### Films that contain molybdenum: surface energy and mean nearest-neighbour distance

The surface energy and mean nearest-neighbour distance of 17 films that contain molybdenum were computed at the PET-OMAD-S level with UPET. The table below collects the results.

```
crystal          crystal structure    film  surface energy (J/m²)  mean nearest-neighbour distance (Å)
NbMo(100)                     Cmmm  11.3 Å                   3.12                               2.6914
TiTa4Mo5(110)               P4/mmm   9.0 Å                   2.75                               2.6870
W6Mo(100)                     C2/m   9.0 Å                   3.66                               2.5968
RuMo(11-20)                WC type   6.8 Å                   2.90                               2.5813
NbWMoSi6(100)                 Fmm2   6.8 Å                   2.17                               2.5563
HfMo2Si6(001)                 C222   6.5 Å                   2.06                               2.5365
WMoSi2(10-10)                P-3m1   5.4 Å                   2.21                               2.4971
HfTiMo2Si4(100)               C2/m  18.8 Å                   2.41                               2.4875
W2Mo(10-10)              CdI2 type   3.9 Å                   3.60                               2.4846
W2Mo5(100)                    C2/m   4.7 Å                   3.51                               2.4719
ZrMoP2(11-20)                P-6m2   4.9 Å                   2.03                               2.4415
NbMoN2(11-20)                P-6m2   7.2 Å                   2.41                               2.0922
VMoN2(10-10)                 P-3m1   9.6 Å                   2.03                               2.0228
WMoN2(11-20)                  P3m1   8.7 Å                   1.60                               1.9761
WMoO4(010)                    Cmmm   7.0 Å                   1.41                               1.9300
MoSiC2(10-10)               P6_3mc   8.0 Å                   1.72                               1.8746
MoSiO4(100)                   Cmmm   9.5 Å                   1.78                               1.8048
```

The calculated mean nearest-neighbour distance was largest for NbMo(100) (2.6914 Å) and smallest for MoSiO4(100) (1.8048 Å). Crystals with a larger mean nearest-neighbour distance mostly had a higher surface energy as well.

One exception was NbWMoSi6(100): its mean nearest-neighbour distance was larger than that of W2Mo5(100) (2.5563 Å against 2.4719 Å), yet its surface energy was lower (2.17 J/m² against 3.51 J/m²). TiTa4Mo5(110) also departed from the tendency when compared with W2Mo(10-10). Its mean nearest-neighbour distance was larger (2.6870 Å against 2.4846 Å), but its surface energy was lower (2.75 J/m² against 3.60 J/m²).